# Crystals that contain zirconium: band gap, density and volume per atom

Values of band gap, density and volume per atom for 11 crystals that contain zirconium are given below. They were computed with the unnamed code using PBE. Mean atomic masses are obtained from the formulas and are independent of the calculations.

| crystal | mean atomic mass (u) | band gap (eV) | density (g/cm³) | volume per atom (Å³) |
|---|---|---|---|---|
| Ba3Zr2Te7 (I4/mmm) | 124.0 | 0.000 | 5.4 | 37.89 |
| ZrHfSiGe (Pmma) | 92.6 | 0.000 | 8.2 | 18.64 |
| Zr4Pd3PtSi2Ge2 (Pm) | 90.1 | 0.000 | 8.8 | 16.98 |
| ZrHf3Si4S4 (I4mm) | 72.3 | 0.000 | 7.1 | 16.87 |
| ZrHfO4 (Pmmn) | 55.6 | 4.193 | 8.1 | 11.47 |
| Sr2ZrHfO6 (P4/mmm) | 54.1 | 3.454 | 6.2 | 14.41 |
| Ba2ZrTiO6 (Fm-3m) | 51.0 | 2.349 | 6.1 | 13.98 |
| Mg2ZrSnS6 (R3) | 45.1 | 0.905 | 3.5 | 21.63 |
| KYZr2O6 (Amm2) | 40.6 | 3.715 | 4.7 | 14.42 |
| ZrSiGe2O8 (P2/m) | 32.7 | 1.223 | 5.3 | 10.27 |
| ZrTi3O8 (Cm) | 30.2 | 2.812 | 3.9 | 12.90 |

For the 6 entries that contain oxygen, the mean band gap is 2.958 eV. It is 0.181 eV for all other entries. In most cases, the larger the band gap, the smaller the volume per atom. KYZr2O6 and ZrSiGe2O8 do not follow this tendency. The band gap of KYZr2O6 is larger (3.715 eV vs. 1.223 eV), yet its volume per atom is larger than that of ZrSiGe2O8 (14.42 Å³ vs. 10.27 Å³).